### Calculated elastic constant C12 and minimum direct gap of crystals that contain indium

The table lists the elastic constant C12 and minimum direct gap of 10 crystals that contain indium, calculated with PBEsol in the unnamed plane-wave code. Calculations of this kind do not show whether all of these crystals can be made, and some of them exist only on paper.

```
crystal      structure  C12 (GPa)  minimum direct gap (eV)
BaInBO3F2        P-62c       83.0                      4.2
Li2ScInO4        I-4m2      141.0                      3.4
Ba3In2O5F2      I4/mmm       88.9                      2.7
Ba3In2Cl2O5     I4/mmm       85.3                      2.4
NaInRe2O8          I-4       15.3                      2.0
ScZnInO4           R3m      155.3                      1.8
ZnIn2S4         spinel       64.8                      1.4
InAg2BS4           I-4       68.8                      1.3
In2O3             R-3c      150.4                      1.2
AlIn2N3         P6_3mc      107.2                      0.5
```

In this set of crystals, the minimum direct gap varied without any apparent dependence on the elastic constant C12. The highest elastic constant C12 in the set belonged to ScZnInO4, at 155.3 GPa, while NaInRe2O8 had the lowest elastic constant C12, at 15.3 GPa.